# Results for crystals that contain aluminium, Fermi velocity and density of states near the Fermi level

With LDA in VASP, the Fermi velocity and density of states near the Fermi level were calculated for 13 crystals that contain aluminium. The results are listed in the table. A separate method, PBEsol, was used earlier to relax the structures.

| crystal | structure | mean Fermi velocity (×10⁵ m/s) | DOS within 0.2 eV of the Fermi level (states/eV per atom) |
|---|---|---|---|
| Sc3Al | Cu3Au type | 2.329 | 1.38 |
| AlNi3 | Cu3Au type | 2.247 | 1.04 |
| AlCoCu | half-Heusler | 2.951 | 0.85 |
| TaMn2Al | Heusler | 2.290 | 0.85 |
| SrAl2 | P6/mmm | 6.253 | 0.54 |
| AlBiSbAs | R3m | 9.640 | 0.52 |
| Al2CoCu | P4/mmm | 4.425 | 0.50 |
| TiAl3 | I4/mmm | 4.508 | 0.44 |
| AlGa | CsCl type | 15.838 | 0.40 |
| Al3Cu | C2/m | 11.131 | 0.35 |
| AlGaCu | half-Heusler | 11.676 | 0.29 |
| Al2Cu | antifluorite | 11.500 | 0.28 |
| TaAl3 | I4/mmm | 3.463 | 0.15 |

In most cases, a higher density of states near the Fermi level goes with a lower Fermi velocity. Exceptions may occur. AlBiSbAs is an exception. Its density of states near the Fermi level is higher than that of TaAl3 (0.52 states/eV per atom against 0.15 states/eV per atom). Yet its Fermi velocity, 9.640 ×10⁵ m/s, is higher than that of TaAl3, 3.463 ×10⁵ m/s. SrAl2 and Al2CoCu also go against the tendency. SrAl2 has the higher density of states near the Fermi level (0.54 states/eV per atom against 0.50 states/eV per atom). Yet its Fermi velocity is higher than that of Al2CoCu: 6.253 ×10⁵ m/s against 4.425 ×10⁵ m/s.